Crystals that contain germanium: calculated band gaps

Here we give the band gaps for 8 crystals that contain germanium. These are calculated values, obtained with G0W0@r2SCAN in VASP. The crystal structures used here had been relaxed beforehand with r2SCAN. Mean atomic masses were not computed in this study but derived from the formulas.

| crystal | structure | band gap (eV) | mean atomic mass (u) |
|---|---|---|---|
| TiNiGe | half-Heusler | 0.9 | 59.7 |
| BeCu2GeSe4 | I-4 | 1.2 | 65.6 |
| Hf2GeN4 | P-3m1 | 1.3 | 69.4 |
| Si4GeC5 | P3m1 | 2.6 | 24.5 |
| Li4SiGeS6 | P1 | 4.7 | 26.7 |
| ZnGeO3 | R-3 | 4.7 | 37.2 |
| Si3GeO8 | Pmmm | 7.2 | 23.7 |
| Si3GeO8 | Cmmm | 7.2 | 23.7 |

- If we split the table into crystals that contain oxygen and those that do not, the 3 in the first group have a mean band gap of 6.4 eV and the rest a mean of 2.1 eV.
- Sorting the table by band gap shows the mean atomic mass mostly decreasing as the band gap increases.
- The rule does not hold for every pair. Although Hf2GeN4 has the larger band gap (1.3 eV, compared with 0.9 eV for TiNiGe), its mean atomic mass of 69.4 u is higher than the 59.7 u of TiNiGe.